### Calculated width of the top valence band and bulk modulus for crystals of two elements

The width of the top valence band and bulk modulus below were calculated for 7 crystals of two elements with PBEsol, using the unnamed code.

\begin{tabular}{lrr}
\hline
crystal & top valence band width (eV) & bulk modulus (GPa) \\
\hline
TeO2 (P2\_12\_12\_1) & 0.55 & 24 \\
K2S (antifluorite) & 0.23 & 20 \\
Na2S (antifluorite) & 0.61 & 30 \\
K2Te (antifluorite) & 0.07 & 14 \\
RuP2 (Pnnm) & 1.34 & 205 \\
K2Se (antifluorite) & 0.16 & 18 \\
Li2S (antifluorite) & 1.86 & 42 \\
\hline
\end{tabular}

In most cases, a crystal with a larger width of the top valence band also has a higher bulk modulus. Not all crystals follow this. Li2S has a larger width of the top valence band than RuP2 (1.86 eV against 1.34 eV) but a lower bulk modulus (42 GPa against 205 GPa). At 1.86 eV, the width of the top valence band of Li2S is the largest in the table. At 0.07 eV, that of K2Te is the smallest. The width of the top valence band averages 0.15 eV among the 3 crystals that contain potassium and 1.09 eV among the rest.